### Formation energy, elastic constant C33 and elastic constant C44 for crystals that contain molybdenum

This memo covers 6 crystals that contain molybdenum. Their formation energy, elastic constant C33 and elastic constant C44 were calculated with the unnamed code using r2SCAN+rVV10, and the results are tabulated below.

| crystal | formation energy (eV/atom) | C33 (GPa) | C44 (GPa) |
|---|---|---|---|
| WMo3S8 | −1.05 | 48.6 | 16 |
| CrMoS4 | −0.90 | 47.0 | 15 |
| WMoSe4 | −0.69 | 47.3 | 16 |
| W3MoSe8 | −0.65 | 47.5 | 16 |
| W3MoS8 | −1.01 | 48.8 | 16 |
| WMoTe4 | −0.19 | 43.9 | 19 |

Of the crystals listed, WMoTe4 has the highest formation energy (−0.19 eV/atom) and WMo3S8 the lowest (−1.05 eV/atom). On the whole, crystals with a higher formation energy have a lower elastic constant C33. W3MoSe8 and CrMoS4 are an exception: the formation energy of W3MoSe8 is higher (−0.65 eV/atom against −0.90 eV/atom), but its elastic constant C33 of 47.5 GPa is higher than that of CrMoS4 (47.0 GPa). Averaged over the 3 crystals that contain sulfur, the formation energy is −0.99 eV/atom. For the others the mean is −0.51 eV/atom.